For 11 sheets that contain boron, the table gives the mean nearest-neighbour distance, band gap and layer spacing, as calculated with rev-vdW-DF2 in VASP 6.6.1.

```
crystal                   form  mean nearest-neighbour distance (Å)  band gap (eV)  layer spacing (Å)
B2O3                  3 layers                                1.374           4.77             3.0496
BN       turned 180°, N over B                                1.449           4.42             3.2946
AlB5N6                2 layers                                1.489           2.67             6.4381
InB2N3                2 layers                                1.568           2.46             3.1619
B3P2N                 2 layers                                1.595           0.36             3.4535
B2AsN                 2 layers                                1.597           1.42             4.4759
AlBCO                 5 layers                                1.712           0.00             5.6409
B2TeC       parallel, B over B                                1.801           0.00             6.0611
BP       turned 180°, B over B                                1.853           0.42             3.5788
BAs                   5 layers                                1.956           0.00             3.6574
BSb       parallel, Sb over Sb                                2.162           0.00             4.4763
```

In most cases, the crystal with the larger mean nearest-neighbour distance has the smaller band gap. An exception: the mean nearest-neighbour distance of BP is larger than that of AlBCO (1.853 Å against 1.712 Å), but its band gap is larger (0.42 eV against 0.00 eV). InB2N3 and B3P2N: mean nearest-neighbour distance 1.568 Å and 1.595 Å, band gap 2.46 eV and 0.36 eV. Almost equal in the one, clearly apart in the other.